Sulfur vacancies: calculated outward shift of the neighbours, maximum shift of a host atom and defect formation energy

We calculated the outward shift of the neighbours, maximum shift of a host atom and defect formation energy of 9 sulfur vacancies with PET-MAD-S 1.6 in UPET. The table gives the values.

```json
[
  {"crystal": "Mg3CdTeS3", "crystal structure": "P3m1", "defect": "S vacancy (next to 3 Cd and 1 Mg), cell of 31 atoms", "mean outward shift of neighbours (Å)": -0.17, "max. shift of a host atom (Å)": 0.822, "defect formation energy (eV)": 3.68},
  {"crystal": "TaSeS", "crystal structure": "–", "defect": "S vacancy, sheet, cell of 35 atoms", "mean outward shift of neighbours (Å)": 0.28, "max. shift of a host atom (Å)": 0.846, "defect formation energy (eV)": 3.00},
  {"crystal": "PtSn3SeS7", "crystal structure": "R3m", "defect": "S vacancy (site 3 of 3), cell of 23 atoms", "mean outward shift of neighbours (Å)": 0.13, "max. shift of a host atom (Å)": 0.244, "defect formation energy (eV)": 1.98},
  {"crystal": "Cd2SeS", "crystal structure": "P4/mmm", "defect": "S vacancy, cell of 31 atoms", "mean outward shift of neighbours (Å)": 0.19, "max. shift of a host atom (Å)": 0.190, "defect formation energy (eV)": 1.94},
  {"crystal": "Sn4Te3SeS4", "crystal structure": "R3m", "defect": "S vacancy (site 1 of 2), cell of 23 atoms", "mean outward shift of neighbours (Å)": 0.30, "max. shift of a host atom (Å)": 0.323, "defect formation energy (eV)": 1.42},
  {"crystal": "Nb3S4", "crystal structure": "P6_3/m", "defect": "S vacancy (6-fold site), cell of 27 atoms", "mean outward shift of neighbours (Å)": -0.01, "max. shift of a host atom (Å)": 0.044, "defect formation energy (eV)": 1.35},
  {"crystal": "WSn3S8", "crystal structure": "R-3m", "defect": "S vacancy (next to 3 Sn), cell of 23 atoms", "mean outward shift of neighbours (Å)": -0.02, "max. shift of a host atom (Å)": 0.158, "defect formation energy (eV)": 0.47},
  {"crystal": "NbS2", "crystal structure": "–", "defect": "S vacancy, sheet, cell of 35 atoms", "mean outward shift of neighbours (Å)": 0.44, "max. shift of a host atom (Å)": 0.461, "defect formation energy (eV)": -0.09},
  {"crystal": "Al3S4", "crystal structure": "Fd-3m", "defect": "S vacancy, cell of 55 atoms", "mean outward shift of neighbours (Å)": -0.61, "max. shift of a host atom (Å)": 2.076, "defect formation energy (eV)": -0.93}
]
```

The values did not reveal any clear link between the defect formation energy and the outward shift of the neighbours. The outward shift of the neighbours ranged from −0.61 Å for the S vacancy in Al3S4 to 0.44 Å for the S vacancy in NbS2, so these two crystals had the smallest and the largest outward shift of the neighbours in the set. A mean outward shift of the neighbours of 0.23 Å was found for the 4 crystals that contain selenium, and one of −0.07 Å for all others. The defects were neutral, and their energies referred to atoms exchanged with the pure elements.